Lattice parameter a, shear modulus and maximum zone-centre phonon frequency without LO shift in a set of crystals with the zinc-blende structure

The table gives the lattice parameter a, shear modulus and maximum zone-centre phonon frequency without LO shift of 8 crystals with the zinc-blende structure, all of which I computed at the PET-OMat-S level using UPET 0.3.1.

```
crystal   a (Å)  shear modulus (GPa)  max. phonon at Γ, no LO shift (cm⁻¹)
InN      5.0507                 55.3                                   434
SiPb     6.2994                 27.6                                   274
GePb     6.4494                 22.1                                   172
BAs      4.8180                119.2                                   686
GaN      4.5479                106.0                                   513
SnPb     6.8519                 10.1                                   134
HgSe     6.2707                 14.6                                   114
NbC      4.8623                 52.4                                   566
```

At the upper end of the shear modulus values lies BAs with 119.2 GPa. At the lower end lies SnPb with 10.1 GPa. In general, the maximum zone-centre phonon frequency without LO shift is higher where the shear modulus is higher, although the trend is not strict. An exception is found for InN and NbC: the shear modulus of InN is higher (55.3 GPa against 52.4 GPa), yet its maximum zone-centre phonon frequency without LO shift is lower (434 cm⁻¹ against 566 cm⁻¹). Down the group, the shear modulus drops at each step: SiPb 27.6 GPa, GePb 22.1 GPa, SnPb 10.1 GPa. The 3 crystals that contain lead have a mean shear modulus of 19.9 GPa, against 69.5 GPa for the rest.